Crystals of space group P3m1 and their calculated mean nearest-neighbour distance and maximum atomic spin moment

For 13 crystals of space group P3m1, the mean nearest-neighbour distance and maximum atomic spin moment given below were calculated at the PBE level using VASP 6.6.1.

| crystal | mean nearest-neighbour distance (Å) | max. spin moment of an atom (μB) |
|---|---|---|
| EuSnAsN | 2.370 | 6.56 |
| MnNiO2 | 2.136 | 4.32 |
| LaNdO3 | 2.398 | 2.80 |
| ZnCoO2 | 1.987 | 2.52 |
| VSiSnC | 2.084 | 2.35 |
| Co3PdPt2 | 2.567 | 1.97 |
| Co5Ag6Au | 2.640 | 1.88 |
| Co7Ag2Sn2Bi | 2.576 | 1.74 |
| Co2AgRu | 2.513 | 1.74 |
| TiTaNb2Co8 | 2.485 | 0.83 |
| Zn2Cd3CuO6 | 2.061 | 0.48 |
| NiCu | 2.504 | 0.46 |
| CdCu5O6 | 1.974 | 0.37 |

No clear relation between maximum atomic spin moment and mean nearest-neighbour distance is evident in this table.